## Calculated maximum shift of a host atom and outward shift of the neighbours of point defects in crystals that contain indium

For 17 point defects in crystals that contain indium, maximum shift of a host atom and outward shift of the neighbours were calculated with UPET 0.3.1 at the PET-OMat-S+D3(BJ) level, and the results are collected below.

| crystal | crystal structure | defect | max. shift of a host atom (Å) | mean outward shift of neighbours (Å) |
|---|---|---|---|---|
| MnIn2O4 | spinel | Mn vacancy, cell of 27 atoms | 0.25 | 0.17 |
| YGa2InO6 | R3 | In-on-Y antisite, cell of 40 atoms | 0.07 | -0.05 |
| MgTiAlInN4 | P3m1 | Mg vacancy, cell of 31 atoms | 0.10 | 0.03 |
| AlGa2In2P5 | R3m | P vacancy (next to 1 Al and 3 In), cell of 29 atoms | 0.36 | -0.26 |
| AlGa4In3P8 | Pm | P vacancy (site 2 of 8), cell of 31 atoms | 0.52 | -0.07 |
| Ga9In3Te2SeS9 | P31m | Ga-on-S antisite (site 2 of 4), cell of 24 atoms | 0.28 | 0.13 |
| Ti2InPt2Sb | I-42d | Pt vacancy, cell of 23 atoms | 0.26 | -0.13 |
| In3TeSeS | Cm | S-on-Se antisite (site 2 of 2), cell of 36 atoms | 0.05 | -0.04 |
| InN | wurtzite | In vacancy, −1.5% biaxial strain in the (0001) plane, cell of 35 atoms | 0.22 | 0.14 |
| Ga5InP6 | P3m1 | P vacancy (site 1 of 6), cell of 35 atoms | 0.21 | -0.19 |
| AlInSbAs | R3m | As-on-In antisite, −1.2% biaxial strain in the (0001) plane, cell of 28 atoms | 0.03 | -0.03 |
| AlIn5P6 | P-4m2 | In vacancy (site 3 of 3), cell of 23 atoms | 0.34 | -0.33 |
| YSc2InN4 | Pmm2 | Y-on-Sc antisite (site 1 of 2), cell of 32 atoms | 0.07 | 0.06 |
| In2AsP | P3m1 | As-on-P antisite, cell of 36 atoms | 0.07 | 0.06 |
| AlGaIn2N4 | Pc | In-on-Ga antisite, cell of 32 atoms | 0.16 | 0.15 |
| InSb | zinc blende | Sb-on-In antisite, cell of 32 atoms | 0.10 | 0.10 |
| TaInO4 | P2/c | Ta vacancy, cell of 23 atoms | 0.36 | 0.18 |

Across these crystals, maximum shift of a host atom does not follow outward shift of the neighbours in any obvious way. Ranked by maximum shift of a host atom, the P vacancy in AlGa4In3P8 stands at the top with 0.52 Å and the As-on-In antisite in AlInSbAs at the bottom with 0.03 Å. The 5 crystals that contain phosphorus have a mean maximum shift of a host atom of 0.30 Å, and the others one of 0.16 Å.